Elastic constant C11 and formation energy of crystals of two elements

For 9 crystals of two elements, we calculated the elastic constant C11 and formation energy with PBE, running SIESTA. Here is what came out.

```
crystal	structure	C11 (GPa)	formation energy (eV/atom)
NaGa3	Fm-3m	28	-0.0266
RbF	rock salt	59	-2.8597
Mg2Sn	antifluorite	74	-0.1759
LuHg	CsCl type	91	-0.5689
TiPt	CsCl type	169	-0.8123
TiAs	rock salt	273	-0.8174
NbO2	P4_2/mnm	315	-2.5482
HfN	NiAs type	499	-1.8737
MoC	rock salt	665	0.0865
```

As far as this table goes, the elastic constant C11 and the formation energy look unrelated. At the top end of the elastic constant C11 column is MoC (665 GPa), and at the bottom end is NaGa3 (28 GPa).